Data for silicon vacancies in crystals that contain tin: outward shift of the neighbours and maximum shift of a host atom

For each of 10 silicon vacancies in crystals that contain tin, the table gives the outward shift of the neighbours and maximum shift of a host atom as calculated with PET-OMat-S in UPET 0.3.1.

```
crystal    crystal structure                                                defect  mean outward shift of neighbours (Å)  max. shift of a host atom (Å)
Si3Ge4Sn               P-4m2            Si vacancy (site 2 of 2), cell of 31 atoms                                -0.186                           0.20
Si3GeSnC3               P3m1            Si vacancy (next to 4 C), cell of 31 atoms                                 0.225                           0.28
Si7SnC8                   Pm            Si vacancy (site 4 of 7), cell of 31 atoms                                 0.197                           0.33
Si5Sn3                 P-43m  Si vacancy (next to 1 Si and 3 Sn), cell of 31 atoms                                -0.238                           0.36
Si11Sn                 P-4m2            Si vacancy (site 5 of 6), cell of 23 atoms                                -0.121                           1.08
Si5Sn                   P3m1            Si vacancy (site 5 of 5), cell of 23 atoms                                -0.551                           1.73
Si2Ge3Sn                P3m1  Si vacancy (next to 1 Ge and 3 Si), cell of 23 atoms                                -0.533                           1.93
Si8Ge3Sn                P3m1            Si vacancy (site 3 of 8), cell of 35 atoms                                -0.475                           2.02
Si5Ge4Sn3               P3m1            Si vacancy (site 2 of 5), cell of 35 atoms                                -0.475                           2.09
Si7Sn                     Pm           Si vacancy (site 5 of 14), cell of 31 atoms                                -0.445                           2.20
```

A larger maximum shift of a host atom mostly goes with a smaller outward shift of the neighbours in these crystals. An exception is the Si vacancy in Si7Sn: its maximum shift of a host atom is larger than that of the Si vacancy in Si5Sn (2.20 Å against 1.73 Å), yet its outward shift of the neighbours is larger (-0.445 Å against -0.551 Å).

The Si vacancy in Si7SnC8 and the Si vacancy in Si3Ge4Sn also depart from the tendency. The Si vacancy in Si7SnC8 has the larger maximum shift of a host atom (0.33 Å against 0.20 Å), but its outward shift of the neighbours, 0.197 Å, is larger than that of the Si vacancy in Si3Ge4Sn, -0.186 Å. Of the crystals listed, the Si vacancy in Si7Sn has the largest maximum shift of a host atom (2.20 Å) and the Si vacancy in Si3Ge4Sn the smallest (0.20 Å).